## Density, band gap and mean nearest-neighbour distance of crystals of space group P3m1

We report the density, band gap and mean nearest-neighbour distance of 7 crystals of space group P3m1, calculated at the rSCAN level with GPAW 26.7.0. Mean atomic masses are taken from the chemical formulas rather than from the calculations. Calculations of this kind do not show whether all of these crystals can be made, and some of them exist only on paper.

```
crystal	density (g/cm³)	band gap (eV)	mean atomic mass (u)	mean nearest-neighbour distance (Å)
Mn2SeS	3.798	0.750	55.23	2.47
CdZnS2	4.516	1.854	60.48	2.38
AlIn2SbAs2	5.113	0.000	88.04	2.62
Ga4Sb2AsP	5.182	0.000	78.54	2.50
In6SbAs2P3	5.205	0.000	87.79	2.60
MgZn2Cd3Te6	5.344	1.347	104.82	2.74
AgSn	8.466	0.000	113.29	2.96
```

As a general tendency, the mean atomic mass is higher in crystals whose mean nearest-neighbour distance is larger. Mn2SeS and CdZnS2 go against this trend: Mn2SeS has the larger mean nearest-neighbour distance of the two (2.47 Å against 2.38 Å), yet its mean atomic mass is lower (55.23 u against 60.48 u). AgSn shows the largest mean nearest-neighbour distance in the table, at 2.96 Å, while CdZnS2 shows the smallest, at 2.38 Å.